# Table of densities for crystals that contain phosphorus

This table holds calculated values of the densities for 6 crystals that contain phosphorus. The calculations were done in GPAW 26.7.0 at the PBEsol level. We should keep in mind that the mean atomic mass comes from the formula alone, not from the calculations.

\begin{tabular}{lrrr}
\hline
crystal & structure & mean atomic mass (u) & density (g/cm³) \\
\hline
TaFeP & Pnma & 89.3 & 11.9 \\
SrRu2P2 & I4/mmm & 70.3 & 6.6 \\
In4BiSbP2 & Pmm2 & 106.5 & 5.9 \\
CdGeAsP & R3m & 72.7 & 5.0 \\
CdP2 & P4\_32\_12 & 58.1 & 4.2 \\
AlGa3P4 & P-43m & 45.0 & 3.6 \\
\hline
\end{tabular}

TaFeP has the highest density of the table, 11.9 g/cm³. At the other end is AlGa3P4, with 3.6 g/cm³. Crystals with a higher density mostly have a higher mean atomic mass as well, although this is a tendency rather than a strict rule. Compare TaFeP with In4BiSbP2. Although the density of TaFeP (11.9 g/cm³) is higher than that of In4BiSbP2 (5.9 g/cm³), the mean atomic mass of TaFeP (89.3 u) is lower than that of In4BiSbP2 (106.5 u). Although the atoms in In4BiSbP2 are heavier than in TaFeP, the crystal of In4BiSbP2 is less dense. The volumes per atom explain this completely: 30.2 Å³ for In4BiSbP2 and 12.4 Å³ for TaFeP. Since density depends only on mass and volume per atom, the larger volume decides the matter.